Crystals that contain oxygen and their calculated density of states near the Fermi level and degree of spin polarisation near the Fermi level

For 11 crystals that contain oxygen, the density of states near the Fermi level and degree of spin polarisation near the Fermi level given here were obtained from revPBE calculations carried out with SIESTA. Each structure entered these calculations after a prior relaxation with PBEsol. The mean atomic mass listed in the table is not a result of the calculations but follows directly from the chemical formula.

| crystal | structure | DOS within 0.2 eV of the Fermi level (states/eV per atom) | degree of spin polarisation (%) | mean atomic mass (u) |
|---|---|---|---|---|
| VAlO3 | R32 | 0.5 | 100.0 | 25.2 |
| VO2 | P4_2/mnm | 0.5 | 98.8 | 27.6 |
| CaFeSO | P6_3mc | 0.6 | 96.3 | 36.0 |
| SrCaVO4 | I4mm | 0.3 | 83.6 | 34.7 |
| VSbO4 | Cmmm | 0.5 | 82.2 | 39.4 |
| La2TiFeO6 | P4/mmm | 0.4 | 57.6 | 47.8 |
| La2MoN2O2 | P-6m2 | 0.2 | 39.6 | 62.0 |
| La2AlRuO6 | P4/mmm | 0.3 | 25.0 | 50.2 |
| CoCuO4 | Cmmm | 0.7 | 22.5 | 31.1 |
| La2AlNiO6 | P4/mmm | 0.1 | 1.9 | 45.9 |
| HfRuSn2O6 | P4/mmm | 0.4 | 1.5 | 61.3 |

At one end of the range stands VAlO3, whose degree of spin polarisation near the Fermi level of 100.0 % is the highest in the table, and at the other end HfRuSn2O6, with 1.5 %. The mean atomic mass and the degree of spin polarisation near the Fermi level tend to move in opposite directions: where the mean atomic mass is higher, the degree of spin polarisation near the Fermi level is mostly lower. The tendency does not hold for every pair. VSbO4 has the higher mean atomic mass (39.4 u against 31.1 u for CoCuO4), yet its degree of spin polarisation near the Fermi level of 82.2 % is higher than that of CoCuO4, at 22.5 %. A further exception concerns La2MoN2O2 and La2AlNiO6: La2MoN2O2 has the higher mean atomic mass of the two, 62.0 u against 45.9 u, yet its degree of spin polarisation near the Fermi level is higher than that of La2AlNiO6, with 39.6 % compared with 1.9 %. A mean degree of spin polarisation near the Fermi level of 91.2 % is found for the 4 crystals that contain vanadium, against 34.9 % for all other entries.